### Computed band gaps of selected crystals that contain sulfur

This table gives band gaps for 12 crystals that contain sulfur. None of these values are measured. They come from PBEsol+D3(BJ) calculations carried out in GPAW with local orbitals. All structures used here were first relaxed with r2SCAN. Unlike the other columns, the mean atomic mass follows from the chemical formula and needs no calculation.

\begin{tabular}{lrrr}
\hline
crystal & structure & mean atomic mass (u) & band gap (eV) \\
\hline
MgCd2Hg3S6 & Cm & 86.94 & 0.312 \\
Mg2CdHg3S6 & Cm & 79.60 & 0.503 \\
InS & wurtzite & 73.44 & 0.000 \\
InS & Pnma & 73.44 & 0.000 \\
MgHgS2 & R3m & 72.25 & 0.660 \\
Zn2SeS & Pmn2\_1 & 60.45 & 1.518 \\
Zn2SeS & Pm & 60.45 & 1.428 \\
Zn2SeS & P3m1 & 60.45 & 1.345 \\
Zn2SeS & P6\_3mc & 60.45 & 1.401 \\
ZnCu2GeS4 & I-42m & 49.17 & 0.380 \\
ZnAlGaS4 & I-4 & 41.48 & 2.812 \\
ZnBeS2 & I-42d & 34.63 & 3.153 \\
\hline
\end{tabular}

- The mean band gap is 1.720 eV for the 7 crystals that contain zinc and 0.295 eV for all others.
- Crystals with a larger band gap mostly have a lower mean atomic mass, though this is a tendency and not a strict rule.
- Compare Zn2SeS (Pmn2_1) with ZnCu2GeS4. Although Zn2SeS (Pmn2_1) has the larger band gap (1.518 eV versus 0.380 eV), its mean atomic mass of 60.45 u is higher than the 49.17 u of ZnCu2GeS4.